**Poisson's ratio and longitudinal speed of sound computed for crystals of space group I4/mmm**

For 11 crystals of space group I4/mmm I have put together the Poisson's ratio and longitudinal speed of sound below. None of these numbers are measured. They come from EAM calculations run in LAMMPS.

```
crystal   Poisson's ratio  longitudinal speed of sound (km/s)
CoNiPt2              0.38                               4.293
TaW5Mo2              0.29                               5.242
Au8Pt                0.42                               3.230
Au3Pd5               0.40                               3.930
Cu4Ag5               0.36                               4.138
CuPt8                0.38                               4.276
AlCu8                0.34                               5.070
Ni3Pd                0.33                               4.928
Al2NiPt5             0.37                               4.526
Al2Cu                0.32                               7.523
TiMo8                0.30                               6.396
```

There is a tendency for a higher longitudinal speed of sound to go with a lower Poisson's ratio. It is a tendency, not a strict rule. Compare CoNiPt2 with Cu4Ag5: the longitudinal speed of sound is 4.293 km/s for CoNiPt2 and 4.138 km/s for Cu4Ag5, so CoNiPt2 has the higher longitudinal speed of sound. Even so, its Poisson's ratio of 0.38 is higher than the 0.36 of Cu4Ag5. A further case is Al2Cu compared with TaW5Mo2. Its longitudinal speed of sound is higher, 7.523 km/s rather than 5.242 km/s, while its Poisson's ratio is higher, 0.32 rather than 0.29. Among the 4 crystals that contain platinum, the longitudinal speed of sound averages 4.081 km/s, while the other crystals average 5.318 km/s.